# Crystals of space group P2 that contain gold: density, formation energy and lattice parameter a

Calculated values of density, formation energy and lattice parameter a for 7 crystals of space group P2 that contain gold follow. Method: r2SCAN, program: VASP.

```
crystal        density (g/cm³)  formation energy (eV/atom)  a (Å)
Ca2Ag3AuSi2S8              4.4                       −0.94   6.79
Ca2AgAu3Si2S8              4.9                       −0.91   6.32
ZnAgAuGeTe4                6.6                       −0.19   6.29
CuAu3Sn2Sb2               10.5                       −0.05   5.45
In7Cu2Ag2Au                9.1                       −0.02   5.37
Cu5Au5Sn2                 13.4                       −0.01   5.41
AgAu2PdSn16                8.2                        0.01   6.57
```

The lattice parameter a and the density tend to move in opposite directions across the table. Compare CuAu3Sn2Sb2 with In7Cu2Ag2Au: lattice parameter a 5.45 Å and 5.37 Å, density 10.5 g/cm³ and 9.1 g/cm³. Here the larger lattice parameter a comes with the higher density. Mean lattice parameter a: 5.41 Å for the 3 entries that contain copper, 6.49 Å for the rest. Ca2Ag3AuSi2S8 has the largest lattice parameter a in the table, 6.79 Å, and In7Cu2Ag2Au the smallest, 5.37 Å. In7Cu2Ag2Au and Cu5Au5Sn2 have nearly the same lattice parameter a, 5.37 Å and 5.41 Å, but clearly different densities, 9.1 g/cm³ and 13.4 g/cm³.